Here we look at 10 crystals that contain oxygen. For each one, the table gives the bulk modulus, minimum optical phonon frequency, maximum zone-centre phonon frequency without LO shift and Young's modulus as calculated with PBEsol using VASP 6.6.1.

```
crystal     structure  bulk modulus (GPa)  min. optical phonon at Γ (cm⁻¹)  max. phonon at Γ, no LO shift (cm⁻¹)  Young's modulus (GPa)
Mg2SiSnO6          Cm                  96                             66.7                                940.19                  117.3
CaZn3O4          Amm2                 110                             50.1                                585.45                   68.5
VAlO4            Cmcm                 114                            180.2                                978.68                  174.6
HfGeO3            R3m                 129                            161.0                                655.43                  130.1
WMoO6          P2_1/m                 155                           -613.2                               1019.73                  224.0
Sc3Zn2GaO8       R-3m                 165                            104.0                                637.73                  191.0
W2MoO9           Cmmm                 180                           -392.2                                963.91                  280.5
BaCaTi2O6      P4/mmm                 182                           -132.7                                771.75                  259.5
Ce2SnO6         P-3m1                 193                             98.0                                511.59                  187.2
ScPO4            Cmmm                 227                            125.6                                860.81                  320.9
```

Looking down the column, ScPO4 has the highest bulk modulus in the table (227 GPa), while Mg2SiSnO6 has the lowest (96 GPa). One trend stands out: when the bulk modulus is higher, the Young's modulus is in most cases higher too. Not every pair follows it. Compare Ce2SnO6 and WMoO6: the bulk modulus of Ce2SnO6 is 193 GPa, that of WMoO6 is 155 GPa, but for the Young's modulus we find 187.2 GPa for Ce2SnO6 and 224.0 GPa for WMoO6, so the Young's modulus of Ce2SnO6 is lower.

Some phonon frequencies in a table like this one can be negative. By convention these stand for imaginary frequencies, which show that the structure is not stable in this form.